We calculate the density of states near the Fermi level and work function of 7 films with (101) faces that contain nickel with PBE, using VASP, and collect the results in the table below. The crystal structures stem from an earlier relaxation with PBEsol.

```
crystal         crystal structure                     film  DOS within 0.2 eV of the Fermi level (states/eV per atom)  work function (eV)
CoNiSi4(101)               P4/mmm                   12.3 Å                                                        0.3                 4.9
Ni2B(101)                  I4/mcm                    4.8 Å                                                        0.5                 5.0
SrNi2Ge2(101)              I4/mmm                   11.5 Å                                                        0.7                 4.3
FeNi(101)                  P4/mmm                   10.1 Å                                                        0.9                 4.9
AlNi(101)               CsCl type                   12.2 Å                                                        0.4                 4.8
Fe3Ni5Ru2(101)                  –  10 Å, Ru at the surface                                                        1.1                 5.2
Zr2Ni(101)                 I4/mcm                   10.0 Å                                                        1.1                 3.5
```

In this table the work function and the density of states near the Fermi level show no clear relation.